# Crystals of two elements, calculated width of the top valence band and shortest interatomic distance

This table contains 8 crystals of two elements and their width of the top valence band and shortest interatomic distance, each calculated with LDA in the unnamed plane-wave code.

```
crystal    structure  top valence band width (eV)  shortest distance (Å)
TlBr       CsCl type                         2.49                   3.33
CdTe     zinc blende                         2.38                   2.77
CdS      zinc blende                         2.38                   2.49
GaAs     zinc blende                         3.49                   2.43
GaP      zinc blende                         3.63                   2.33
GaN      zinc blende                         3.86                   1.93
SiC      zinc blende                         4.79                   1.87
SiO2          rutile                         2.76                   1.75
```

TlBr shows the largest shortest interatomic distance, 3.33 Å, while SiO2 shows the smallest shortest interatomic distance, 1.75 Å. Where the width of the top valence band is larger, the shortest interatomic distance is usually smaller.

The tendency does not hold for GaP and SiO2. Although GaP has the larger width of the top valence band, 3.63 eV compared with 2.76 eV, its shortest interatomic distance of 2.33 Å is larger than the 1.75 Å of SiO2. In the series GaN 1.93 Å, GaP 2.33 Å, GaAs 2.43 Å, one element is replaced by the next one down its group, and the shortest interatomic distance rises at each step.